For 12 point defects in crystals that contain nitrogen we calculated the maximum shift of a host atom and defect formation energy with PBEsol in VASP, and the table collects the results.

```
crystal,crystal structure,defect,max. shift of a host atom (Å),defect formation energy (eV)
AlCuBrN,I2_12_12_1,"Li interstitial, +1.6% biaxial strain in the (001) plane, cell of 33 atoms",0.20,-0.19
AlGaInN3,Imm2,"N vacancy (next to 2 Ga and 2 In), cell of 29 atoms",0.22,2.37
Nb2MoN3,P-6m2,"N vacancy (next to 3 Mo and 3 Nb), cell of 23 atoms",0.08,2.71
TiN,rock salt,"H interstitial, cell of 33 atoms",0.11,2.28
Al2GaIn3N6,P3m1,"F interstitial, cell of 37 atoms",1.10,-0.74
Ga2In3N5,R3m,"In vacancy (site 3 of 3), cell of 29 atoms",0.19,6.16
HfTi4N5,C2/m,"N vacancy (next to 1 Hf and 5 Ti), cell of 29 atoms",0.09,3.03
Al2Ga2PN3,P3m1,"N-on-P antisite, cell of 32 atoms",0.22,-2.31
ScInN2,P-6m2,"N interstitial, cell of 33 atoms",0.18,2.38
Li2SnN2,P-3m1,"Li-on-Sn antisite, cell of 30 atoms",0.18,3.37
Zr2HfCN2,P3m1,"N vacancy (next to 6 Zr), cell of 23 atoms",0.06,3.43
TiWN2,P3m1,"W vacancy (site 1 of 2), cell of 31 atoms",0.37,1.39
```

The defect formation energy is highest for the In vacancy in Ga2In3N5 (6.16 eV) and lowest for the N-on-P antisite in Al2Ga2PN3 (−2.31 eV). In general, a larger maximum shift of a host atom comes with a lower defect formation energy in this table, with some exceptions.

Not every pair fits. For the In vacancy in Ga2In3N5 the maximum shift of a host atom is 0.19 Å and for the N vacancy in Nb2MoN3 it is 0.08 Å, so the In vacancy in Ga2In3N5 is ahead there. Its defect formation energy, however, is higher: 6.16 eV for the In vacancy in Ga2In3N5, 2.71 eV for the N vacancy in Nb2MoN3. A quick split helps here: the 4 crystals that contain aluminium come to −0.22 eV in mean defect formation energy, the others to 3.09 eV.